The table lists the maximum atomic spin moment and Fermi velocity of 11 crystals that contain iron, calculated with PBEsol in FLEUR MaX-R8.1. The geometries used here came from an earlier relaxation with r2SCAN.

```
crystal	structure	max. spin moment of an atom (μB)	mean Fermi velocity (×10⁵ m/s)
Fe2PtSn	F-43m	2.9	4.38
Fe2CoSi	F-43m	2.6	4.04
Fe2IrSn	F-43m	2.9	3.65
Fe2CoGe	F-43m	2.7	3.57
Fe2NiSn	F-43m	2.8	3.35
Fe2CoSn	F-43m	2.8	3.22
Fe2CoPb	F-43m	2.8	2.99
ThFe2	I4/mmm	2.1	2.88
MnFe	CsCl type	1.9	2.67
GaFe2Co	F-43m	2.6	2.64
GaFe3	Cu3Au type	2.4	2.63
```

MnFe (2.67 ×10⁵ m/s) and GaFe2Co (2.64 ×10⁵ m/s) were close in Fermi velocity but far apart in maximum atomic spin moment, at 1.9 μB and 2.6 μB. As a tendency, crystals with a higher Fermi velocity also showed a larger maximum atomic spin moment.

This did not hold for Fe2CoSi and Fe2CoSn. Fe2CoSi had a higher Fermi velocity (4.04 ×10⁵ m/s, against 3.22 ×10⁵ m/s for Fe2CoSn), and yet its maximum atomic spin moment was smaller: 2.6 μB against 2.8 μB. Fe2CoGe and Fe2CoPb likewise departed from the tendency. With 3.57 ×10⁵ m/s, Fe2CoGe had a higher Fermi velocity than Fe2CoPb, which had 2.99 ×10⁵ m/s, but the maximum atomic spin moment of Fe2CoGe (2.7 μB) was smaller than that of Fe2CoPb (2.8 μB). Averaged over the 4 crystals that contain tin, the maximum atomic spin moment was 2.8 μB, compared with 2.4 μB for the others.